# Calculated mean nearest-neighbour distance and density of states near the Fermi level for crystals of space group P4mm

Calculations with PBE+D3(BJ) in VASP 6.6.1 were carried out for 15 crystals of space group P4mm. The table lists the resulting mean nearest-neighbour distance and density of states near the Fermi level. The mean atomic mass was not a result of the calculations. It followed from the chemical formula.

| crystal | mean atomic mass (u) | mean nearest-neighbour distance (Å) | DOS within 0.2 eV of the Fermi level (states/eV per atom) |
|---|---|---|---|
| ZnCu3O4 | 40 | 1.9573 | 0.383 |
| GaCuO2 | 41 | 1.9950 | 0.353 |
| Zn3CdO4 | 47 | 2.0521 | 0.070 |
| ZnCuSn2O4 | 54 | 2.0538 | 0.228 |
| GaInO2 | 54 | 2.0562 | 0.413 |
| GaHgO2 | 76 | 2.0696 | 0.369 |
| InCuO2 | 53 | 2.0742 | 0.297 |
| Li2Be2TeC | 29 | 2.1030 | 0.167 |
| CuSbCl2F2 | 49 | 2.2996 | 0.124 |
| CuSbBr2F2 | 64 | 2.3698 | 0.117 |
| CuSbI2F2 | 80 | 2.4308 | 0.097 |
| Fe2AsI | 78 | 2.4671 | 0.586 |
| AuSbS2 | 96 | 2.5124 | 0.230 |
| Cu4Te3Se | 89 | 2.5315 | 0.545 |
| Ta4SeS | 139 | 2.6355 | 0.514 |

Crystals with a larger mean nearest-neighbour distance generally had a higher mean atomic mass as well. Li2Be2TeC and ZnCuSn2O4 went against this trend. Li2Be2TeC had the larger mean nearest-neighbour distance of the two (2.1030 Å against 2.0538 Å), yet its mean atomic mass was lower: 29 u against 54 u. In the series CuSbCl2F2 2.2996 Å, CuSbBr2F2 2.3698 Å, CuSbI2F2 2.4308 Å, where one element moved down a group, the mean nearest-neighbour distance rose at each step.